Here are 10 crystals that contain arsenic, each with its band gap and Young's modulus. The numbers come from calculations with PBEsol, run in GPAW.

| crystal | band gap (eV) | Young's modulus (GPa) |
|---|---|---|
| In5Sb2As3 (Imm2) | 0.0 | 63 |
| In3SbAsP (Imm2) | 0.0 | 66 |
| NaTiAs (P4/nmm) | 0.0 | 51 |
| Cs2AgAsBr6 (Fm-3m) | 0.6 | 32 |
| BeCdSi2As4 (I-4) | 1.0 | 107 |
| InAsS4 (I-4) | 1.6 | 26 |
| In3As2N (I-4m2) | 0.0 | 75 |
| Ga4SbAs3 (Pmm2) | 0.0 | 94 |
| ZnBeGe2As2P2 (C2) | 0.7 | 126 |
| CaAlAsO (P6_3mc) | 2.0 | 106 |

The Young's modulus and the band gap do not follow each other in any obvious way. The Young's modulus barely separates BeCdSi2As4 (107 GPa) from CaAlAsO (106 GPa). The band gap does, at 1.0 eV and 2.0 eV.

Calculations like these cannot tell whether every one of these crystals can actually be made. Some of them exist only on paper.